Computed mean nearest-neighbour distance, transverse speed of sound and Young's modulus of selected crystals that contain barium

For 10 crystals that contain barium, the mean nearest-neighbour distance, transverse speed of sound and Young's modulus were calculated with MACE-MPA-0+D3(BJ) using MACE. The results are given in the table.

| crystal | mean nearest-neighbour distance (Å) | transverse speed of sound (km/s) | Young's modulus (GPa) |
|---|---|---|---|
| BaSrSeO (P4/mmm) | 2.95 | 2.450 | 74.14 |
| Ba5CaSb2N2 (I4/mmm) | 2.85 | 2.145 | 60.30 |
| Ba3Pb2O7 (I4/mmm) | 2.31 | 2.443 | 115.51 |
| Ba2TaBiO6 (Fm-3m) | 2.25 | 2.574 | 137.82 |
| Ba3Zr2TiO9 (P-3m1) | 2.22 | 3.877 | 229.18 |
| Ba3Hf2TiO9 (P-3m1) | 2.21 | 3.653 | 252.49 |
| BaTiO3 (cubic perovskite) | 2.17 | 4.304 | 277.36 |
| BaSrHfTiO6 (Pmmm) | 2.17 | 3.877 | 256.15 |
| BaSr2Ti4PbO12 (P4/mmm) | 2.13 | 4.149 | 263.49 |
| BaTaSbO6 (F-43m) | 2.09 | 3.976 | 272.07 |

A higher Young's modulus is mostly accompanied by a smaller mean nearest-neighbour distance in this table. One deviation concerns BaTiO3 and BaSr2Ti4PbO12: with 277.36 GPa against 263.49 GPa, BaTiO3 has the higher Young's modulus, yet its mean nearest-neighbour distance, 2.17 Å, is larger than the 2.13 Å of BaSr2Ti4PbO12. Of the crystals in the table, BaSrSeO has the largest mean nearest-neighbour distance (2.95 Å) and BaTaSbO6 the smallest mean nearest-neighbour distance (2.09 Å).